## Results for crystals of space group P3m1: formation energies

The table lists the formation energies of 17 crystals of space group P3m1, calculated with PBE in SIESTA. Unlike the other columns, the mean atomic mass needs no calculation and follows from the formula.

| crystal | mean atomic mass (u) | formation energy (eV/atom) |
|---|---|---|
| InB5N6 | 21.1 | -0.7758 |
| BeCdO2 | 38.4 | -1.5714 |
| Al3As2N | 40.8 | -0.4522 |
| Li2CuBr2Cl | 45.4 | -1.3439 |
| Al3In5P4N4 | 52.2 | -0.2109 |
| Nb2Mo2CN3 | 54.0 | -0.7735 |
| Ti3Nb5C4 | 54.7 | -0.5404 |
| Zr3Ni2RuSi3 | 64.0 | -0.4860 |
| Zn3HgS4 | 65.6 | -0.7734 |
| TaGeC2 | 69.4 | 0.2330 |
| Ga2SbP | 73.0 | -0.2024 |
| Hf5Ti3C4 | 90.3 | -0.6501 |
| ZrWSi | 101.0 | 0.0365 |
| Nb2Ge3Pb4C3 | 105.7 | 0.6728 |
| ZrWGe | 115.9 | 0.1460 |
| Ir3Ru7 | 128.4 | -0.0301 |
| Hg4Te2SeS | 146.1 | -0.2612 |

The formation energy mostly follows the mean atomic mass. A crystal whose mean atomic mass is higher usually also has a higher formation energy. An exception appears with Hg4Te2SeS, whose mean atomic mass of 146.1 u exceeds that of TaGeC2 (69.4 u). Its formation energy, -0.2612 eV/atom, is nevertheless lower than that of TaGeC2, 0.2330 eV/atom.